We report the minimum direct gap, ionisation energy and electron affinity of 6 single layers, calculated at the HSE12s level with VASP. Before the present calculations, each structure was relaxed with HSE06+D3.

<table>
<tr><th>crystal</th><th>minimum direct gap (eV)</th><th>ionisation energy (eV)</th><th>electron affinity (eV)</th></tr>
<tr><td>As2Te2S</td><td>1.432</td><td>5.19</td><td>3.82</td></tr>
<tr><td>SbSe2</td><td>2.307</td><td>5.54</td><td>3.88</td></tr>
<tr><td>Mg2Al2Se5</td><td>2.386</td><td>5.49</td><td>3.11</td></tr>
<tr><td>Ga2Se5</td><td>2.555</td><td>6.03</td><td>3.73</td></tr>
<tr><td>SnS2</td><td>2.801</td><td>7.49</td><td>4.96</td></tr>
<tr><td>SiS2</td><td>2.974</td><td>7.09</td><td>4.80</td></tr>
</table>

We find the smallest minimum direct gap for As2Te2S, 1.432 eV, and the largest for SiS2, 2.974 eV. In general, minimum direct gap and ionisation energy rise together in this set. An exception is Mg2Al2Se5, whose minimum direct gap of 2.386 eV exceeds that of SbSe2 (2.307 eV), yet whose ionisation energy (5.49 eV) is lower than that of SbSe2 (5.54 eV).